Results for the maximum gap near the Fermi level and maximum atomic spin moment of point defects in crystals that contain nitrogen

For 8 point defects in crystals that contain nitrogen, the maximum gap near the Fermi level and maximum atomic spin moment were computed at the r2SCAN+D3(BJ) level with VASP 6.6.1. The values are given in the table. The crystal structures had been relaxed with PBE before these calculations.

```
crystal    crystal structure                                      defect  max. gap near the Fermi level (eV)  max. spin moment of an atom (μB)
Al5GaN6                   Cm           Al interstitial, cell of 37 atoms                               1.281                              0.16
Si3Ge3N8                  C2   N vacancy (site 4 of 4), cell of 27 atoms                               0.839                              0.24
InAlN2                  P3m1                Al vacancy, cell of 35 atoms                               0.484                              0.51
Al2GaN3                   Cm  Ga vacancy (site 2 of 2), cell of 23 atoms                               1.659                              0.52
MgZnSi2N4                 Pc  Si vacancy (site 2 of 2), cell of 31 atoms                               2.178                              0.58
SiGe5N8                   Pm  Ge vacancy (site 4 of 5), cell of 41 atoms                               1.400                              0.67
Si3N4                 P6_3/m                Si vacancy, cell of 27 atoms                               3.410                              0.72
Si5GeN8                   Pm  Si vacancy (site 2 of 5), cell of 27 atoms                               3.342                              0.74
```

The data showed a general tendency for the maximum gap near the Fermi level to be larger where the maximum atomic spin moment was larger. One deviation concerned the Al vacancy in InAlN2 and the Al interstitial in Al5GaN6. Although the Al vacancy in InAlN2 had the larger maximum atomic spin moment, with 0.51 μB against 0.16 μB, its maximum gap near the Fermi level (0.484 eV) was smaller than that of the Al interstitial in Al5GaN6 (1.281 eV).